The table lists the mean nearest-neighbour distance and formation energy of 15 crystals with the rock-salt structure, calculated with r2SCAN+D3(BJ) in GPAW.

| crystal | mean nearest-neighbour distance (Å) | formation energy (eV/atom) |
|---|---|---|
| GaN | 2.108 | −0.28 |
| CdO | 2.344 | −1.27 |
| CaO | 2.393 | −3.27 |
| CuS | 2.420 | −0.25 |
| LiCl | 2.534 | −2.13 |
| HgF | 2.594 | −0.96 |
| AsS | 2.642 | 0.19 |
| CuTe | 2.709 | 0.00 |
| CdS | 2.709 | −0.80 |
| GaSe | 2.712 | −0.44 |
| MgSe | 2.719 | −1.50 |
| BaO | 2.776 | −2.77 |
| CdSe | 2.822 | −0.66 |
| HgBr | 3.064 | −0.36 |
| BaSe | 3.312 | −2.38 |

BaSe has the largest mean nearest-neighbour distance in the table, at 3.312 Å, and GaN the smallest, at 2.108 Å. Knowing the mean nearest-neighbour distance of a crystal in this set says little about its formation energy. The mean nearest-neighbour distance is 2.776 Å for BaO and 2.822 Å for CdSe, nearly equal, whereas the formation energy is clearly different at −2.77 eV/atom and −0.66 eV/atom respectively.